Below, 10 crystals of four elements are compared by their formation energy and density. Every entry is a calculated result, obtained with PET-OMat-S+D3(BJ) in UPET.

| crystal | formation energy (eV/atom) | density (g/cm³) |
|---|---|---|
| GaSb3Te4Se2 (Pm) | −0.187 | 6.52 |
| Sc2GaInN4 (Pmm2) | −1.023 | 6.11 |
| ScAgTeS (Pmm2) | −0.964 | 5.85 |
| Cu2ZnSnSe4 (I-42m) | −0.339 | 5.69 |
| GaIn3Sb3As (Aem2) | −0.069 | 5.59 |
| Al2Ga3InN6 (Cm) | −0.795 | 5.43 |
| Si3GeSn2C4 (P1) | 0.296 | 5.26 |
| Cs2SnPbI6 (P4/m) | −1.265 | 4.76 |
| La2ZnP2Te (P-6m2) | −0.961 | 4.54 |
| Al2GaAsP2 (P3m1) | −0.470 | 3.43 |

The formation energy ranges from −1.265 eV/atom for Cs2SnPbI6 to 0.296 eV/atom for Si3GeSn2C4. The density and the formation energy appear to vary independently of each other within this set.